Data set on crystals that contain aluminium: mean nearest-neighbour distance and density

This section reports the mean nearest-neighbour distance and density of 15 crystals that contain aluminium. The values were calculated with VASP, using PBEsol. Calculations of this kind do not show whether all of these crystals can be made, and some of them exist only on paper.

```
crystal	mean nearest-neighbour distance (Å)	density (g/cm³)
AlB12C2 (R-3m)	1.67	2.61
Al3GaAs3P (Pm)	2.41	3.80
AlSbO4 (P3_121)	1.78	3.84
Al4NiRu (I4/mmm)	2.49	4.67
NbAl10W (R-3)	2.71	4.85
Al2In2SbAs3 (C2)	2.53	4.87
Al5Co3 (Pm)	2.42	5.15
AlIn3As4 (Pm)	2.56	5.20
AlIn3SbAs3 (R3m)	2.57	5.26
AlGa3AsN3 (P3m1)	1.99	5.39
Al3InN4 (R-3m)	2.08	5.59
AlFe3Ge (Pm-3m)	2.31	5.69
V5Al (Cmmm)	2.50	5.86
AlIn3N4 (R3m)	2.05	6.25
AlPt (Pnma)	2.53	12.18
```

The lowest density was calculated for AlB12C2, 2.61 g/cm³, whereas AlPt reaches the highest density in the set, 12.18 g/cm³. When the density is compared with the mean nearest-neighbour distance across the table, no systematic trend emerges. The mean nearest-neighbour distance hardly distinguishes Al4NiRu from AlPt, at 2.49 Å and 2.53 Å, whereas their densities differ markedly, 4.67 g/cm³ against 12.18 g/cm³.